Below you will find 6 crystals that contain antimony. Their formation energy, minimum direct gap and effective hole mass were calculated with PBE+D3(BJ), and Quantum ESPRESSO 7.5 was the program used. Strictly speaking, the mean atomic mass is not a result of these calculations but a value that follows from the formula.

```
crystal	formation energy (eV/atom)	minimum direct gap (eV)	mean atomic mass (u)	hole mass (mₑ)
Rb3Sb (Fm-3m)	-0.3785	0.80	94.5	0.8
Cd2SbPS6 (Cm)	-0.3822	1.48	57.0	0.8
HgSbS3 (P-1)	-0.0688	0.89	83.7	0.5
GaB5Sb3N3 (C2)	0.1984	0.78	44.3	0.3
Na3Sb (Fm-3m)	-0.4527	0.62	47.7	0.2
Sb3AsTe5S (R3m)	-0.1138	0.33	111.0	0.1
```

As a general pattern, the minimum direct gap tends to be larger where the effective hole mass is larger. Some crystals may not follow it. Looking closely, Rb3Sb and HgSbS3 do not fit the pattern. The effective hole mass is 0.8 mₑ for Rb3Sb and 0.5 mₑ for HgSbS3, while the minimum direct gap is 0.80 eV for Rb3Sb and 0.89 eV for HgSbS3, so the minimum direct gap of Rb3Sb is smaller. The largest minimum direct gap belongs to Cd2SbPS6, at 1.48 eV. At the other end sits Sb3AsTe5S, whose minimum direct gap of 0.33 eV is the smallest in the table.